Table of minimum optical phonon frequency and volume per atom, crystals that contain niobium

Set: 8 crystals that contain niobium. Quantities: minimum optical phonon frequency and volume per atom. Source: PET-OMAD-S calculations in UPET.

| crystal | structure | min. optical phonon at Γ (cm⁻¹) | volume per atom (Å³) |
|---|---|---|---|
| Nb2W | P-3m1 | 127.5 | 16.83 |
| HfNb3Si4 | Pmm2 | 60.0 | 16.13 |
| NbSi3Ge2C2 | Cmm2 | −136.7 | 15.49 |
| Nb2SiN | P4/mmm | −188.2 | 13.70 |
| KNbH3 | cubic perovskite | 40.4 | 12.21 |
| NbW2C3 | Immm | 67.0 | 10.52 |
| Ti2NbW3C6 | C2/m | −85.5 | 10.24 |
| TaNbVN3 | Amm2 | 152.0 | 9.95 |

The volume per atom spans from 9.95 Å³ for TaNbVN3 to 16.83 Å³ for Nb2W. No clear trend links the volume per atom to the minimum optical phonon frequency here. Among the 3 crystals that contain silicon, the mean volume per atom is 15.11 Å³. Among the others it is 11.95 Å³.

In this table, imaginary frequencies are written as negative numbers. A structure with an imaginary frequency is not stable in this form.